Crystals that contain nickel and their Fermi velocity and net spin moment per atom

Here we collect 9 crystals that contain nickel. For each one the table gives the Fermi velocity and net spin moment per atom, calculated with r2SCAN using GPAW 26.7.0.

| crystal | structure | mean Fermi velocity (×10⁵ m/s) | net moment per atom (μB) |
|---|---|---|---|
| NbCo2Ni | P4/mmm | 3.7 | 0.22 |
| Fe2Ni | CdI2 type | 3.2 | 2.13 |
| Co2Ni | CdI2 type | 3.6 | 1.44 |
| AlCoNiCu | F-43m | 4.5 | 0.48 |
| VNiSi | half-Heusler | 1.5 | 0.33 |
| NiMoSi | half-Heusler | 1.7 | 0.62 |
| CoNi | NiAs type | 3.6 | 1.25 |
| NiCuPt | half-Heusler | 2.3 | 0.34 |
| FeNiPt2 | P3m1 | 3.6 | 1.06 |

The net spin moment per atom ranges from 0.22 μB for NbCo2Ni up to 2.13 μB for Fe2Ni. We do not see any clear link between net spin moment per atom and Fermi velocity for these crystals.